The values in this table are change in volume per atom and distance to the site's neighbours for 14 zinc-doped crystals, calculated in tblite 0.8.0 at the GFN1-xTB level.

| crystal | crystal structure | defect | change in volume (%) | mean distance to neighbours (Å) |
|---|---|---|---|---|
| BN | zinc blende | Zn-doped, cell of 54 atoms | 2.934 | 1.80 |
| BAs | zinc blende | Zn-doped, cell of 32 atoms | 3.966 | 2.27 |
| AlInAsP | R3m | Zn-doped, −1.5% biaxial strain in the (0001) plane, cell of 28 atoms | 0.262 | 2.51 |
| AlGaIn2As4 | P3m1 | Zn-doped, cell of 32 atoms | 0.540 | 2.51 |
| Al6As5P | Pm | Zn-doped, cell of 24 atoms | 1.195 | 2.52 |
| In7As6P | R3 | Zn-doped, cell of 28 atoms | −0.842 | 2.52 |
| GaAlP2 | Cm | Zn-doped, cell of 24 atoms | 0.408 | 2.53 |
| AlGaInP3 | P3m1 | Zn-doped, cell of 24 atoms | 1.220 | 2.53 |
| GaAlAs2 | P3m1 | Zn-doped, −0.8% biaxial strain in the (0001) plane, cell of 36 atoms | 0.627 | 2.54 |
| Al2Ga3As5 | Imm2 | Zn-doped, cell of 30 atoms | 0.127 | 2.54 |
| Al5As2P3 | I-4m2 | Zn-doped, cell of 50 atoms | 0.531 | 2.54 |
| Al3Ga2SbAs4 | R3m | Zn-doped, cell of 40 atoms | −0.097 | 2.55 |
| InAs | Imm2 | Zn-doped, +2.25% biaxial strain in the (110) plane, cell of 32 atoms | −0.907 | 2.60 |
| Ti | fcc | Zn-doped, cell of 27 atoms | −2.246 | 2.93 |

Of all the entries, Zn-doped Ti comes out with the largest distance to the site's neighbours (2.93 Å) and Zn-doped BN with the smallest (1.80 Å). The distance to the site's neighbours and the change in volume per atom broadly run in opposite directions here. A larger distance to the site's neighbours usually means a smaller change in volume per atom, though not in every case. The trend does not hold everywhere. Zn-doped GaAlAs2 has a larger distance to the site's neighbours than Zn-doped In7As6P (2.54 Å vs. 2.52 Å), and still its change in volume per atom (0.627 %) is larger than that of Zn-doped In7As6P (−0.842 %). Likewise, Zn-doped AlGaInP3 has a larger distance to the site's neighbours than Zn-doped AlInAsP (2.53 Å and 2.51 Å), while the change in volume per atom of Zn-doped AlGaInP3, 1.220 %, is larger than the 0.262 % found for Zn-doped AlInAsP.